Using PBEsol in Quantum ESPRESSO 7.5, we obtained the density, Young's modulus and effective electron mass of 9 crystals of space group Pm. The table shows them.

```
crystal,density (g/cm³),Young's modulus (GPa),electron mass (mₑ)
Zn3CdSeS3,4.73,71.5,0.1
Zn4TeSe2S,5.27,72.0,0.1
Mg2ZnCdO4,4.69,95.5,0.2
ScZnAlSnN4,5.06,163.1,0.2
ZnBe2CdO4,5.52,164.7,0.3
ScGa2InN4,5.67,175.7,0.2
Al4PN3,3.01,208.4,0.2
MgBe3O4,2.98,230.8,0.5
ScAlB2N4,3.65,265.0,0.9
```

For Young's modulus, ScAlB2N4 stands at the top with 265.0 GPa. Zn3CdSeS3 stands at the bottom with 71.5 GPa. The effective electron mass largely follows the Young's modulus. Crystals with a higher Young's modulus mostly show a larger effective electron mass. An exception is Al4PN3. Its Young's modulus of 208.4 GPa is higher than the 164.7 GPa of ZnBe2CdO4. Its effective electron mass of 0.2 mₑ is smaller than the 0.3 mₑ of ZnBe2CdO4.